## Gap between filled and empty levels and outward shift of the neighbours across point defects in crystals that contain mercury

For 10 point defects in crystals that contain mercury, gap between filled and empty levels and outward shift of the neighbours were calculated with PBE using the unnamed plane-wave code. The results are tabulated below.

| crystal | crystal structure | defect | gap between filled and empty levels (eV) | mean outward shift of neighbours (Å) |
|---|---|---|---|---|
| Hg2TeSe | P-4m2 | Hg-on-Se antisite, cell of 32 atoms | 0.0 | 0.3 |
| CdHgS2 | Cm | S vacancy (site 1 of 6), cell of 35 atoms | 1.0 | −0.1 |
| ZnHg2TeS2 | Imm2 | Hg-on-Te antisite, cell of 30 atoms | 0.1 | 0.1 |
| HgCdSe2 | R3m | Cd-on-Hg antisite, cell of 28 atoms | 0.0 | 0.0 |
| Zn4Cd3HgSe8 | R3m | Zn vacancy (site 2 of 2), cell of 31 atoms | 0.0 | −0.1 |
| Mg4ZnHgSe2S4 | Cm | Mg vacancy (site 3 of 4), cell of 23 atoms | 1.2 | 0.3 |
| Hg4GeSnSe8 | C2 | Hg vacancy (site 3 of 3), cell of 27 atoms | 0.4 | −0.3 |
| Cu2HgSnSe4 | I-42m | Sn-on-Se antisite, cell of 32 atoms | 0.0 | 0.1 |
| ZnHg2Te3 | C2 | Zn-on-Te antisite (2-fold site), cell of 24 atoms | 0.5 | 0.0 |
| CdHgSeS | P3m1 | Hg vacancy, cell of 35 atoms | 0.0 | −0.2 |

The mean gap between filled and empty levels is 0.6 eV for the 4 crystals that contain sulfur and 0.1 eV for the remainder. No clear link between the gap between filled and empty levels and the outward shift of the neighbours appears here.